### Crystals of space group P4/mmm that contain oxygen: mean nearest-neighbour distance and density

The table below holds calculated values of mean nearest-neighbour distance and density for 10 crystals of space group P4/mmm that contain oxygen. All of them come from AM05 runs in SIESTA 5.4.2.

```
crystal    mean nearest-neighbour distance (Å)  density (g/cm³)
BaSrHf2O6                                2.228              8.0
Al2SnPbO6                                2.007              7.5
Sr2ZrPbO6                                2.254              6.4
Ba2ZrTiO6                                2.176              6.2
MgCdO2                                   2.270              6.0
Sr2TlAgO4                                2.235              6.0
Zn2SO                                    2.302              5.8
SrGaNO2                                  2.128              5.5
Sr2InAgO4                                2.199              5.4
Mg3ZnO4                                  2.114              4.4
```

Across these crystals, the mean nearest-neighbour distance does not follow the density in any clear way.